For 8 crystals that contain vanadium, we report the mean nearest-neighbour distance and density as obtained from calculations with PET-OMAD-S, run in UPET. The mean atomic mass listed here follows from the formula and is therefore independent of the calculations.

```
crystal,mean nearest-neighbour distance (Å),mean atomic mass (u),density (g/cm³)
TaV (P4/mmm),2.6800,116,12.52
NbV2As (Ama2),2.4713,67,7.92
V10SiPbB4 (I422),2.1802,49,7.00
ZrTiVN3 (P3m1),2.1147,39,6.55
VAg3O4 (C2/c),1.9028,55,6.52
V3B2 (P4/mbm),2.0725,35,6.02
Ti3V2Si3 (P6_3/mcm),2.5136,41,4.88
VSi (rock salt),2.4148,40,4.66
```

Looking at the density and the mean atomic mass side by side, the two tend to increase together: a higher density mostly comes with a higher mean atomic mass. One departure from this trend is ZrTiVN3: its density of 6.55 g/cm³ is higher than that of Ti3V2Si3 (4.88 g/cm³), yet its mean atomic mass, 39 u, is lower than the 41 u of Ti3V2Si3. The atoms of Ti3V2Si3 occupy more room than those of ZrTiVN3, at 14.0 Å³ against 9.8 Å³ per atom. This is the entire reason why Ti3V2Si3 is the less dense crystal even though its atoms are heavier, because density is the mean atomic mass divided by the volume per atom. For the 3 crystals that contain silicon, the mean density comes to 5.51 g/cm³, against 7.91 g/cm³ for the other entries.